**Values of cohesive energies for crystals that contain aluminium**

Here 13 crystals that contain aluminium are listed with cohesive energies. These values were calculated in VASP with Hartree-Fock. The structures used here come from an earlier relaxation with r2SCAN. The mean atomic mass is not a calculated result. It follows from the formula.

| crystal | structure | mean atomic mass (u) | cohesive energy (eV/atom) |
|---|---|---|---|
| AlSb | zinc blende | 74.37 | 1.87 |
| LiAlTe2 | P3m1 | 72.28 | 1.80 |
| AlAs | zinc blende | 50.95 | 2.32 |
| InAlN2 | P-4m2 | 42.45 | 2.63 |
| GaAlN2 | P3m1 | 31.18 | 3.17 |
| AlP | zinc blende | 28.98 | 2.68 |
| Al6AsN5 | P31m | 25.57 | 3.36 |
| LiAlS2 | I-42d | 24.51 | 3.04 |
| AlN | NiAs type | 20.49 | 3.35 |
| AlN | zinc blende | 20.49 | 3.83 |
| Li3Al2GaO6 | Cm | 20.04 | 3.45 |
| LiAlO2 | I-42d | 16.48 | 4.05 |
| LiAlO2 | P4_12_12 | 16.48 | 4.09 |

The table shows a tendency. As the cohesive energy grows, the mean atomic mass mostly falls. Compare AlSb with LiAlTe2. The cohesive energy of AlSb is higher: 1.87 eV/atom against 1.80 eV/atom. The mean atomic mass of AlSb is higher: 74.37 u against 72.28 u.